# Calculated Debye temperature, Young's modulus, longitudinal speed of sound and band gap of crystals that contain chlorine

For 6 crystals that contain chlorine, the Debye temperature, Young's modulus, longitudinal speed of sound and band gap were calculated in VASP at the PBE level and are listed in the table.

| crystal | structure | elastic Debye temperature (K) | Young's modulus (GPa) | longitudinal speed of sound (km/s) | band gap (eV) |
|---|---|---|---|---|---|
| Na4ClF3 | Pm-3m | 399.5 | 55 | 5.21 | 5.4 |
| CsK3Cl4 | R-3m | 192.1 | 21 | 3.40 | 4.9 |
| KPbCl3 | cubic perovskite | 160.8 | 22 | 3.22 | 2.2 |
| K2HfCl6 | Fm-3m | 150.6 | 15 | 2.56 | 4.1 |
| CsTlCl2 | P-3m1 | 116.2 | 16 | 2.31 | 3.5 |
| Cs2MoCl6 | Fm-3m | 110.5 | 10 | 2.06 | 0.0 |

There is a general tendency for the Debye temperature to be higher in crystals where the band gap is larger. The tendency does not hold for K2HfCl6 and KPbCl3. With a band gap of 4.1 eV against 2.2 eV, K2HfCl6 still has a Debye temperature of 150.6 K, which is lower than the 160.8 K of KPbCl3. The largest band gap in the table belongs to Na4ClF3 (5.4 eV), the smallest to Cs2MoCl6 (0.0 eV).